For 14 point defects in crystals that contain selenium, change in volume per atom and distance to the site's neighbours were computed with PBE+D3(BJ), using VASP, and are collected below.

\begin{tabular}{lrrrr}
\hline
crystal & crystal structure & defect & change in volume (\%) & mean distance to neighbours (Å) \\
\hline
W4SeS7 & Pm & 12.5\% Ga & 1.70 & 2.4457 \\
Pt3Te2Se4 & P3m1 & S-doped, cell of 36 atoms & -0.58 & 2.4575 \\
NbWSe3S & Pm & 16.7\% Cl & -1.23 & 2.4943 \\
Hf4Te5Se3 & P3m1 & 11.1\% P & -1.26 & 2.5217 \\
Ga3InTe2Se2 & P3m1 & 16.7\% Si & -0.73 & 2.6065 \\
MoSeS & C2/m & In-doped, cell of 24 atoms & 3.37 & 2.6182 \\
PtSn2Se5S & Cm & 10\% As & -3.59 & 2.6462 \\
Sb2TeSe2 & R3m & P-doped, +3\% biaxial strain in the (0001) plane, cell of 35 atoms & -1.64 & 2.6503 \\
TiMoSe2S2 & P3m1 & Bi-doped, cell of 24 atoms & 4.32 & 2.7434 \\
ZrSe2 & CdI2 type & 25\% Lu, +0.75\% biaxial strain in the (0001) plane & -0.58 & 2.7528 \\
Ga4Se3S & P3m1 & I-doped, cell of 32 atoms & 1.62 & 2.7769 \\
GeSn4Se5S5 & P3m1 & 20\% Cl & 1.60 & 2.8362 \\
Sb6Te8Se & Cm & 12.5\% As & -3.88 & 2.9631 \\
Bi2Te2Se & R-3m & 14.3\% Sb, −1\% biaxial strain in the (0001) plane & -0.05 & 3.1121 \\
\hline
\end{tabular}

The largest distance to the site's neighbours in the table belongs to Bi2Te2Se with 14.3% Sb (3.1121 Å), the smallest distance to the site's neighbours to W4SeS7 with 12.5% Ga (2.4457 Å). Knowing the distance to the site's neighbours of a crystal here says little about its change in volume per atom. Although Bi-doped TiMoSe2S2 and ZrSe2 with 25% Lu hardly differ in distance to the site's neighbours (2.7434 Å versus 2.7528 Å), their change in volume per atom values, 4.32 % and −0.58 %, are clearly different.